## Table of Poisson's ratio and refractive index for crystals that contain sulfur

For this report I calculated the Poisson's ratio and refractive index of 6 crystals that contain sulfur with PBE+D3(BJ), using Quantum ESPRESSO, and the results are collected in the table.

```
crystal,Poisson's ratio,long-wavelength refractive index
Al2SeS (P-6m2),0.25,2.52
AlGaSeS (P3m1),0.25,2.60
Al4SeS3 (P3m1),0.25,2.49
GaSBr (Pmmn),0.20,2.54
SnS2 (CdI2 type),0.24,2.86
SiS2 (Ibam),0.30,2.07
```

The Poisson's ratio ranges from 0.20 for GaSBr to 0.30 for SiS2. As far as I can see, the Poisson's ratio tends to be lower where the refractive index is higher, with some exceptions. I noticed at least one case that does not fit. With 2.60, the refractive index of AlGaSeS is higher than the 2.54 of GaSBr, but the Poisson's ratio of AlGaSeS is higher, at 0.25 against 0.20.